### Crystals of space group Cmcm: calculated density and volume per atom

Calculations with PBE in VASP 6.6.1 supply the density and volume per atom of 15 crystals of space group Cmcm, and the table collects the results. The mean atomic mass requires no calculation of the crystal at all, since it follows from the formula.

| crystal | mean atomic mass (u) | density (g/cm³) | volume per atom (Å³) |
|---|---|---|---|
| RbAs2 | 78 | 2 | 69.8 |
| P | 31 | 2 | 23.5 |
| NaH | 12 | 1 | 15.9 |
| Zr | 91 | 6 | 23.4 |
| GeI | 100 | 4 | 41.4 |
| Ti | 48 | 5 | 17.3 |
| Al2H | 18 | 2 | 13.6 |
| Ag | 108 | 10 | 17.8 |
| SbS | 77 | 5 | 23.6 |
| InAs | 95 | 7 | 24.2 |
| Ce | 140 | 9 | 26.6 |
| CaSn2O5 | 45 | 5 | 14.8 |
| GaSb2 | 104 | 6 | 27.4 |
| Te | 128 | 6 | 38.5 |
| CdP | 72 | 6 | 21.2 |

RbAs2 stands out with a volume per atom of 69.8 Å³, the largest in the table, while the volume per atom of Al2H, at 13.6 Å³, is the smallest. If we order the crystals by volume per atom, we see that those with a larger volume per atom mostly also have a higher mean atomic mass, though not in every case.

A counterexample is provided by RbAs2, whose volume per atom of 69.8 Å³ is larger than the 17.8 Å³ of Ag, while its mean atomic mass (78 u) is nevertheless lower than the 108 u of Ag. P and Zr have nearly the same volume per atom, 23.5 Å³ and 23.4 Å³, yet their mean atomic mass differs clearly, at 31 u and 91 u respectively.